For 9 crystals of space group P-6m2, the elastic constant C11, minimum optical phonon frequency and mean nearest-neighbour distance were computed at the SevenNet-0 level with SevenNet. The results are collected in the table. The mean atomic mass is not a result of the calculations but follows directly from the formula.

| crystal | C11 (GPa) | min. optical phonon at Γ (cm⁻¹) | mean nearest-neighbour distance (Å) | mean atomic mass (u) |
|---|---|---|---|---|
| LiSc4Pb | 72.6 | -54.97 | 2.990 | 65.7 |
| Pd4SiGe | 143.9 | -55.95 | 2.564 | 87.7 |
| Rh6GePb | 148.6 | -56.92 | 2.750 | 112.2 |
| In2CuSnO6 | 155.2 | 68.13 | 2.029 | 50.8 |
| YSc2AlO6 | 219.2 | -157.26 | 2.033 | 30.2 |
| CoNi2Pd | 286.2 | 62.21 | 2.481 | 70.7 |
| NbMoN2 | 374.7 | 54.07 | 2.228 | 54.2 |
| ZrVN2 | 385.4 | 112.67 | 2.160 | 42.5 |
| ZrHf3N4 | 392.9 | 78.29 | 2.272 | 85.3 |

Where the minimum optical phonon frequency is higher, the elastic constant C11 is, as a rule, higher too. Against this trend, the elastic constant C11 of LiSc4Pb (72.6 GPa) is lower than that of YSc2AlO6 (219.2 GPa), even though the minimum optical phonon frequency of LiSc4Pb (-54.97 cm⁻¹) is higher than that of YSc2AlO6 (-157.26 cm⁻¹). For In2CuSnO6 relative to NbMoN2, too, the tendency is not observed. With 68.13 cm⁻¹ against 54.07 cm⁻¹, the minimum optical phonon frequency of In2CuSnO6 is higher, whereas its elastic constant C11 of 155.2 GPa is lower than the value of 374.7 GPa found for NbMoN2. Among the crystals listed, ZrVN2 has the highest minimum optical phonon frequency, at 112.67 cm⁻¹, and YSc2AlO6 the lowest, at -157.26 cm⁻¹. A negative entry in the phonon table stands for an imaginary frequency. The presence of an imaginary frequency shows that the structure is not stable in this form.